Each of the 6 sulfur-doped crystals in the table was calculated with LDA in the unnamed code, and the columns give the maximum gap near the Fermi level and distance to the site's neighbours that came out.

| crystal | crystal structure | defect | max. gap near the Fermi level (eV) | mean distance to neighbours (Å) |
|---|---|---|---|---|
| ZnCdSe2 | P3m1 | S-doped, cell of 36 atoms | 0.6 | 2.398 |
| Ga2AsP | R3m | S-doped, cell of 32 atoms | 0.6 | 2.429 |
| Al2AsP | P3m1 | S-doped, cell of 48 atoms | 0.9 | 2.428 |
| Ga2BP3 | Cc | S-doped, cell of 36 atoms | 0.9 | 1.987 |
| Cs2HgF4 | I4/mmm | S-doped, −1.5% biaxial strain in the (001) plane, cell of 35 atoms | 1.8 | 2.309 |
| H4NF | P6_3mc | S-doped, cell of 36 atoms | 4.7 | 1.642 |

Sorted from the largest distance to the site's neighbours to the smallest distance to the site's neighbours, the list starts with S-doped Ga2AsP at 2.429 Å and ends with S-doped H4NF at 1.642 Å. Crystals with a larger distance to the site's neighbours tend to have a smaller maximum gap near the Fermi level, though this is not a strict rule. The tendency does not hold for S-doped Al2AsP and S-doped ZnCdSe2. The distance to the site's neighbours of S-doped Al2AsP is larger, 2.428 Å compared with 2.398 Å, but its maximum gap near the Fermi level, 0.9 eV, is larger than that of S-doped ZnCdSe2, 0.6 eV.